Change in volume per atom and distance to the site's neighbours for a set of point defects in crystals that contain germanium

Here we collect calculated change in volume per atom and distance to the site's neighbours for 10 point defects in crystals that contain germanium. The calculations used PET-OMat-S and were run in UPET.

<table>
<tr><th>crystal</th><th>crystal structure</th><th>defect</th><th>change in volume (%)</th><th>mean distance to neighbours (Å)</th></tr>
<tr><td>Si7Ge6Sn</td><td>R3m</td><td>B-doped, cell of 42 atoms</td><td>-2.02</td><td>2.17</td></tr>
<tr><td>Si3Ge</td><td>Fmm2</td><td>8.33% P</td><td>-0.61</td><td>2.39</td></tr>
<tr><td>Co4Si3Ge</td><td>R3</td><td>Cu-doped, cell of 32 atoms</td><td>-0.44</td><td>2.57</td></tr>
<tr><td>Si5GeC4</td><td>Cm</td><td>P-doped, cell of 30 atoms</td><td>-0.36</td><td>1.85</td></tr>
<tr><td>La2Pd3IrGe4</td><td>P4mm</td><td>25% Zn</td><td>-0.31</td><td>2.55</td></tr>
<tr><td>SiGe3</td><td>P3m1</td><td>1.85% As</td><td>0.15</td><td>2.53</td></tr>
<tr><td>Hf3Ge2</td><td>P4/mbm</td><td>Al-doped, cell of 30 atoms</td><td>0.37</td><td>2.80</td></tr>
<tr><td>SiGe</td><td>Cm</td><td>Mn-doped, cell of 30 atoms</td><td>0.44</td><td>2.43</td></tr>
<tr><td>Ni2Pt2Si3Ge</td><td>P4mm</td><td>Co-doped, −2% biaxial strain in the (001) plane, cell of 32 atoms</td><td>0.52</td><td>2.62</td></tr>
<tr><td>Si2Ge3Sn</td><td>Pmn2_1</td><td>8.33% Sb</td><td>2.48</td><td>2.65</td></tr>
</table>

Looking at the change in volume per atom column, the largest value is 2.48 % for Si2Ge3Sn with 8.33% Sb and the smallest is -2.02 % for B-doped Si7Ge6Sn. Crystals with a larger change in volume per atom mostly have a larger distance to the site's neighbours as well, though this is a tendency and not a strict rule.

Mn-doped SiGe and Cu-doped Co4Si3Ge go against this trend. Mn-doped SiGe has the larger change in volume per atom of the two (0.44 % against -0.44 %), yet its distance to the site's neighbours (2.43 Å) is smaller than that of Cu-doped Co4Si3Ge (2.57 Å). Likewise, P-doped Si5GeC4 has a larger change in volume per atom than Si3Ge with 8.33% P (-0.36 % and -0.61 %), but its distance to the site's neighbours is smaller than that of Si3Ge with 8.33% P: 1.85 Å for P-doped Si5GeC4 compared with 2.39 Å for Si3Ge with 8.33% P.